This table lists 10 point defects in crystals that contain zinc together with their maximum atomic spin moment, maximum shift of a host atom, outward shift of the neighbours and maximum gap near the Fermi level, each computed with r2SCAN as implemented in the unnamed plane-wave code.

```
crystal     crystal structure                                                       defect  max. spin moment of an atom (μB)  max. shift of a host atom (Å)  mean outward shift of neighbours (Å)  max. gap near the Fermi level (eV)
ZnCr2O4              I4_1/amd                                  O vacancy, cell of 27 atoms                              2.44                          0.317                                −0.104                               1.761
ZnCd4Te4Se              I-4m2  Te-on-Cd antisite (next to 2 Se and 2 Te), cell of 30 atoms                              0.68                          0.432                                 0.143                               0.344
Zn2CdO3                P6_3mc                   Zn vacancy (site 1 of 2), cell of 47 atoms                              0.39                          0.197                                 0.187                               0.481
ZnAlInSe4                 I-4                                 Al vacancy, cell of 34 atoms                              0.34                          0.098                                −0.089                               1.400
ZnAlInO4                  R3m                                 Zn vacancy, cell of 48 atoms                              0.33                          0.140                                 0.118                               2.424
Mg2ZnCdO4                  Cm                   Zn vacancy (site 1 of 2), cell of 31 atoms                              0.33                          0.203                                 0.124                               1.952
MgZnO2                   P3m1                   Zn vacancy (site 3 of 3), cell of 47 atoms                              0.28                          0.135                                 0.108                               3.131
Mg7ZnO8                  Cmmm                   Mg vacancy (site 3 of 4), cell of 63 atoms                              0.22                          0.186                                 0.159                               4.345
Mg3Zn2O5                 R-3m                                 Zn vacancy, cell of 39 atoms                              0.21                          0.104                                 0.084                               3.697
ZnCO3                    R-3c                                 Zn vacancy, cell of 39 atoms                              0.08                          0.174                                 0.133                               4.523
```

A larger maximum gap near the Fermi level is, for the most part, accompanied by a smaller maximum atomic spin moment. One exception is the O vacancy in ZnCr2O4 relative to the Zn vacancy in Zn2CdO3. The maximum gap near the Fermi level is 1.761 eV for the O vacancy in ZnCr2O4 and 0.481 eV for the Zn vacancy in Zn2CdO3, but the maximum atomic spin moment of the O vacancy in ZnCr2O4, 2.44 μB, is larger than the 0.39 μB of the Zn vacancy in Zn2CdO3. Among the 3 crystals that contain cadmium, the mean maximum gap near the Fermi level is 0.926 eV. The remaining crystals have a mean of 3.040 eV.